## Calculated outward shift of the neighbours, maximum gap near the Fermi level and defect formation energy of point defects in crystals that contain phosphorus

Here we look at 9 point defects in crystals that contain phosphorus. For each one, PBE calculations in VASP 6.6.1 gave the outward shift of the neighbours, maximum gap near the Fermi level and defect formation energy shown in the table.

```
crystal     crystal structure                                                                               defect  mean outward shift of neighbours (Å)  max. gap near the Fermi level (eV)  defect formation energy (eV)
Ga4AsP3                 P-43m                                                         As vacancy, cell of 31 atoms                                  -0.2                                 0.8                         3.275
Li3PO4                 Pmn2_1                                                          P vacancy, cell of 31 atoms                                  -0.1                                 3.5                        16.168
Ca3PI3                  Pm-3m                                                          I vacancy, cell of 27 atoms                                  -0.1                                 0.7                         3.296
Li3PSe2S2                Fmm2                                                   S-on-Se antisite, cell of 32 atoms                                  -0.1                                 2.3                        -0.337
Ga2AsP                    R3m                                                  Ga-on-As antisite, cell of 28 atoms                                   0.0                                 0.3                         2.121
Al3In3As5P               Pmm2                                    As-on-In antisite (site 2 of 3), cell of 24 atoms                                   0.0                                 0.4                         1.564
Al3GaSb2P2              P-4m2                                                  Al-on-Ga antisite, cell of 32 atoms                                   0.0                                 0.9                        -0.024
Al3As2P                 I-4m2                                                  Al-on-As antisite, cell of 30 atoms                                   0.1                                 0.5                         3.806
Al4PN3                     Pm  Al vacancy (site 4 of 4), +1.5% biaxial strain in the (001) plane, cell of 31 atoms                                   0.4                                 0.5                         6.159
```

The defect formation energy ranges from -0.337 eV for the S-on-Se antisite in Li3PSe2S2 up to 16.168 eV for the P vacancy in Li3PO4. Compare the outward shift of the neighbours and defect formation energy columns: no clear pattern links them.

The defect energies are for neutral defects, with atoms exchanged with the pure elements.